Below are 9 crystals that contain indium with their formation energy, mean nearest-neighbour distance and density, calculated with rev-vdW-DF2 using VASP.

```
crystal     structure  formation energy (eV/atom)  mean nearest-neighbour distance (Å)  density (g/cm³)
InB3As2N2        P3m1                        0.69                                1.991              5.4
In2Pb3S6         P3m1                       −0.46                                2.665              5.5
GaIn7WSe7        P3m1                       −0.17                                2.631              6.1
GaInSe2        P4/ncc                       −0.51                                2.604              5.5
GaInTeSe           Cm                       −0.35                                2.630              5.9
In2SnTe4         R-3m                       −0.26                                3.000              6.4
In2PCl          P-6m2                       −0.26                                2.667              3.6
In4Se3S         P-6m2                       −0.51                                2.640              5.2
In2GeTe2S2        R3m                       −0.16                                2.703              5.7
```

Sorting by mean nearest-neighbour distance leaves the density scattered without a visible pattern. By mean nearest-neighbour distance, In2SnTe4 comes out on top with 3.000 Å and InB3As2N2 at the bottom with 1.991 Å. Compare In2PCl and In2GeTe2S2. Their mean nearest-neighbour distance is nearly equal, 2.667 Å and 2.703 Å, while their density clearly differs, 3.6 g/cm³ and 5.7 g/cm³.